This table covers 8 crystals of space group P-62m that contain cobalt. Its columns give the volume per atom, lattice parameter c and density. The numbers come from r2SCAN calculations run in the unnamed plane-wave code.

| crystal | volume per atom (Å³) | c (Å) | density (g/cm³) |
|---|---|---|---|
| Fe5Co | 9.9 | 3.8516 | 9.5 |
| TiCoSi | 12.7 | 3.7062 | 5.9 |
| ThCoPb | 21.9 | 4.0506 | 12.6 |
| ThCoSn | 21.0 | 4.0545 | 10.8 |
| CoPdSi | 12.3 | 3.6260 | 8.7 |
| CoAs6Te2 | 21.5 | 3.7595 | 6.5 |
| CoRu2 | 12.4 | 4.1412 | 11.6 |
| FeCo5 | 10.8 | 4.0912 | 9.0 |

There is a tendency in the table. Crystals with a higher density generally show a larger lattice parameter c. It holds for most crystals, but not necessarily for all. Take ThCoPb and FeCo5 as a counterexample. Their density values are 12.6 g/cm³ and 9.0 g/cm³. Their lattice parameter c values are 4.0506 Å and 4.0912 Å. So ThCoPb has the higher density, but its lattice parameter c is smaller. Which crystal has the largest lattice parameter c? The answer is CoRu2, with 4.1412 Å. The smallest lattice parameter c is found for CoPdSi, with 3.6260 Å.